### Volume per atom and density of crystals of space group Fm-3m

We report the volume per atom and density of 9 crystals of space group Fm-3m. The values were obtained from PBE calculations in the unnamed code. The mean atomic mass in the table is not a result of the calculations. It follows directly from the chemical formula.

| crystal | mean atomic mass (u) | volume per atom (Å³) | density (g/cm³) |
|---|---|---|---|
| WI6 | 135.03 | 55.30 | 4.1 |
| OsGe7 | 87.33 | 29.47 | 4.9 |
| Rb2InAgCl6 | 60.63 | 29.42 | 3.4 |
| MoSi6 | 37.78 | 20.89 | 3.0 |
| MnGa3 | 66.03 | 17.11 | 6.4 |
| Ti3Al | 42.65 | 16.72 | 4.2 |
| CaB3 | 18.13 | 10.95 | 2.8 |
| Mg8O7 | 20.43 | 10.42 | 3.3 |
| PdB3 | 34.71 | 8.99 | 6.4 |

There is a tendency for the volume per atom to be larger where the mean atomic mass is higher. PdB3 and CaB3 run against this tendency. PdB3 has the higher mean atomic mass of the two (34.71 u against 18.13 u), yet its volume per atom is smaller (8.99 Å³ against 10.95 Å³). The largest volume per atom in the table belongs to WI6, at 55.30 Å³, and the smallest volume per atom to PdB3, at 8.99 Å³.